This data set holds 13 crystals of two elements with their Fermi velocity and mean nearest-neighbour distance, all calculated with TPSS using VASP 6.6.1.

| crystal | mean Fermi velocity (×10⁵ m/s) | mean nearest-neighbour distance (Å) |
|---|---|---|
| GeH (P4_2/mmc) | 11.18 | 2.0817 |
| Be2Sn (antifluorite) | 7.16 | 2.5204 |
| CeTi (R-3m) | 2.33 | 3.0791 |
| CaGa2 (P6/mmm) | 5.82 | 2.7376 |
| InP (WC type) | 8.35 | 2.7973 |
| ReO3 (ReO3 type) | 8.49 | 1.8959 |
| TiS (NiAs type) | 2.67 | 2.4776 |
| VMn (CsCl type) | 5.53 | 2.4684 |
| NbC (NiAs type) | 4.24 | 2.2965 |
| WMo (CsCl type) | 6.40 | 2.7307 |
| GePb (zinc blende) | 8.16 | 2.7811 |
| CoRu (CsCl type) | 3.56 | 2.5175 |
| InAg (CsCl type) | 11.90 | 2.9885 |

Of all entries, CeTi had the largest mean nearest-neighbour distance, at 3.0791 Å, and ReO3 the smallest, at 1.8959 Å. In this set, the mean nearest-neighbour distance did not follow the Fermi velocity in any clear way. InP and ReO3 had nearly the same Fermi velocity (8.35 ×10⁵ m/s and 8.49 ×10⁵ m/s) but clearly different mean nearest-neighbour distances (2.7973 Å and 1.8959 Å).